Calculated maximum atomic spin moment and Fermi velocity for crystals that contain chromium

For 9 crystals that contain chromium we calculated the maximum atomic spin moment and Fermi velocity with WC, using FLEUR, and the results are collected in the table below. Each structure was first relaxed with PBEsol, and these calculations started from the result. Unlike the other columns, the mean atomic mass comes straight from the chemical formula and was not calculated.

| crystal | max. spin moment of an atom (μB) | mean Fermi velocity (×10⁵ m/s) | mean atomic mass (u) |
|---|---|---|---|
| CrSb (NiAs type) | 2.60 | 4.495 | 87 |
| TaCrC2 (R-3m) | 1.60 | 3.525 | 64 |
| HfCrN2 (P-3m1) | 2.16 | 3.476 | 65 |
| CrH2 (fluorite) | 0.54 | 3.290 | 18 |
| CrFeAsP (P3m1) | 2.01 | 3.157 | 53 |
| Cr2SeS (P3m1) | 3.53 | 3.133 | 54 |
| CrFe3 (R-3m) | 1.96 | 3.092 | 55 |
| CrC (rock salt) | 0.65 | 2.810 | 32 |
| CrAlFe2 (Heusler) | 0.00 | 1.171 | 48 |

As a rule, though not in every case, the crystals with a larger maximum atomic spin moment are also those with a higher mean atomic mass. CrFeAsP and TaCrC2 go against this tendency: with a maximum atomic spin moment of 2.01 μB, CrFeAsP exceeds TaCrC2 (1.60 μB) in this respect, yet its mean atomic mass, 53 u, is lower than that of TaCrC2, 64 u.